The numbers in this table are calculated, not measured: density of states near the Fermi level and work function for 10 films with (001) faces, from PBE runs in VASP 6.6.1.

| crystal | crystal structure | film | DOS within 0.2 eV of the Fermi level (states/eV per atom) | work function (eV) |
|---|---|---|---|---|
| CuAgSn(001) | I4/mmm | 19.2 Å | 0.33 | 4.3 |
| MnP(001) | – | 9 Å, P at the surface | 0.63 | 4.9 |
| Au(001) | – | 12 Å, Au at the surface | 0.29 | 4.9 |
| Zr2Hf3(001) | C2/m | 21.7 Å | 1.17 | 3.7 |
| Pt(001) | – | 10 Å, Pt at the surface | 1.87 | 5.7 |
| SrLaI4(001) | C2/c | 9.3 Å | 0.72 | 2.5 |
| HfTa2C3(001) | Immm | 19.2 Å | 0.28 | 4.2 |
| PdSe2(001) | Pa-3 | 6.3 Å | 0.24 | 5.1 |
| Rh(001) | – | 12 Å, Rh at the surface | 1.54 | 5.1 |
| W(001) | bcc | 8.0 Å | 1.24 | 4.1 |

Pt(001) comes out with the largest work function, 5.7 eV. The smallest work function belongs to SrLaI4(001), at 2.5 eV. We see no clear connection between density of states near the Fermi level and work function for these crystals.